The table lists the minimum direct gap and effective hole mass of 8 crystals of space group R-3m. All values were calculated with PBE+D3(BJ) in GPAW.

\begin{tabular}{lrr}
\hline
crystal & minimum direct gap (eV) & hole mass (mₑ) \\
\hline
MgCl2 & 5.574 & 1.23 \\
CdPtH6 & 3.357 & 1.15 \\
CdPtCl6 & 1.770 & 2.56 \\
GaS & 1.433 & 0.37 \\
CdPtBr6 & 1.063 & 2.22 \\
Bi2S3 & 0.525 & 0.33 \\
Bi2TeSe2 & 0.514 & 0.14 \\
Bi3SbS6 & 0.359 & 0.34 \\
\hline
\end{tabular}

On the whole, the minimum direct gap is larger in crystals whose effective hole mass is larger. The trend is not without exceptions. Against this tendency, the minimum direct gap of CdPtCl6 (1.770 eV) is smaller than that of MgCl2 (5.574 eV), although CdPtCl6 has a larger effective hole mass (2.56 mₑ against 1.23 mₑ). The same kind of deviation is also seen when CdPtBr6 is compared with CdPtH6. A larger effective hole mass is computed for CdPtBr6 (2.22 mₑ against 1.15 mₑ). Even so, a smaller minimum direct gap is computed for CdPtBr6 (1.063 eV) than for CdPtH6 (3.357 eV).